Calculated band gap and formation energy of crystals that contain selenium

In the table I have put together the band gap and formation energy of 10 crystals that contain selenium. I calculated every value myself in Quantum ESPRESSO 7.5 at the PBEsol level.

| crystal | structure | band gap (eV) | formation energy (eV/atom) |
|---|---|---|---|
| Hg7Se2S5 | I-4m2 | 0.0 | -0.1797 |
| LiAuSe | P6_3/mmc | 0.0 | -0.4811 |
| ZnCd2SeS2 | I-4m2 | 0.9 | -0.6416 |
| Mg3Pb5SeS7 | R3m | 0.0 | -0.8424 |
| Sn5Te3Se2 | R-3m | 0.0 | -0.3490 |
| KAg3Se2 | C2/m | 0.0 | -0.3982 |
| Hg5Se2S3 | R3m | 0.0 | -0.1767 |
| Mg2BeCd4Se7 | R3m | 0.9 | -0.7243 |
| Cs6ZnSnSe6 | Cm | 1.5 | -1.0305 |
| Mg8Hg4TeSe4S7 | P3m1 | 0.6 | -0.9213 |

When I compared the formation energy with the band gap, a higher formation energy was most of the time linked to a smaller band gap. For ZnCd2SeS2 and Mg3Pb5SeS7, the relation is reversed. The formation energy of ZnCd2SeS2 is higher (-0.6416 eV/atom against -0.8424 eV/atom), but its band gap is larger (0.9 eV against 0.0 eV). If I only take the 3 crystals that contain magnesium, the mean formation energy is -0.8293 eV/atom. The other crystals give a mean of -0.4653 eV/atom. I found the highest formation energy for Hg5Se2S3, at -0.1767 eV/atom, while the lowest belongs to Cs6ZnSnSe6, at -1.0305 eV/atom.